# Calculated values of elastic constant C13, elastic constant C33 and Young's modulus for crystals of space group I422

We report the elastic constant C13, elastic constant C33 and Young's modulus of 6 crystals of space group I422. Each value was calculated with PET-MAD-S 1.6, as implemented in UPET 0.3.1.

| crystal | C13 (GPa) | C33 (GPa) | Young's modulus (GPa) |
|---|---|---|---|
| Al4CuIr | 71.77 | 227.96 | 87.14 |
| ZnAl4Cu | 65.69 | 182.88 | 109.32 |
| Al4CuRh | 82.94 | 143.29 | 52.16 |
| V2Se8I | 5.67 | 106.93 | 21.63 |
| In4CuAg | 48.14 | 90.08 | 38.99 |
| Nb2Se8I | 5.38 | 82.36 | 22.13 |

- Al4CuRh has the highest elastic constant C13 in the table, and Nb2Se8I has the lowest elastic constant C13.
- The elastic constant C33 mostly increases together with the elastic constant C13.
- Compared with Al4CuIr, Al4CuRh has a higher elastic constant C13 (82.94 GPa against 71.77 GPa) but a lower elastic constant C33 (143.29 GPa against 227.96 GPa), contrary to the trend.
- Separating the 3 crystals that contain aluminium from the rest gives a mean elastic constant C13 of 73.47 GPa for this group and 19.73 GPa for the remainder.